## Calculated formation energy, lattice parameter c and volume per atom for crystals of space group C2/c

We calculated the formation energy, lattice parameter c and volume per atom of 6 crystals of space group C2/c with HSE06, using VASP 6.6.1. The results are shown in the table below.

| crystal | formation energy (eV/atom) | c (Å) | volume per atom (Å³) |
|---|---|---|---|
| CaSi2O5 | -3.0143 | 6.5763 | 10.067 |
| LiInSi2O6 | -2.5654 | 5.4002 | 11.342 |
| CaGe2O5 | -2.1973 | 6.9056 | 11.449 |
| LaYSi2O7 | -3.3878 | 7.0547 | 13.844 |
| CaSn2O5 | -2.0014 | 7.5027 | 14.136 |
| CaPb2O5 | -1.3196 | 7.7144 | 15.523 |

The formation energy spans a range from -3.3878 eV/atom for LaYSi2O7 up to -1.3196 eV/atom for CaPb2O5. These are the lowest and highest values in the table. Comparing any two crystals in the table, the one with the larger volume per atom will usually have the higher formation energy too. This is a general pattern rather than a rule without exceptions. One exception is given by LaYSi2O7 and LiInSi2O6, with values of volume per atom of 13.844 Å³ and 11.342 Å³ and values of formation energy of -3.3878 eV/atom and -2.5654 eV/atom. Here the crystal with the larger volume per atom, LaYSi2O7, has the lower formation energy. The 3 crystals that contain silicon have a mean formation energy of -2.9892 eV/atom, while the rest have a mean of -1.8394 eV/atom. Consider the series CaSi2O5 -3.0143 eV/atom, CaGe2O5 -2.1973 eV/atom, CaSn2O5 -2.0014 eV/atom, CaPb2O5 -1.3196 eV/atom. Only one element changes here, each time to the next one down the same group, and the formation energy goes up at each step.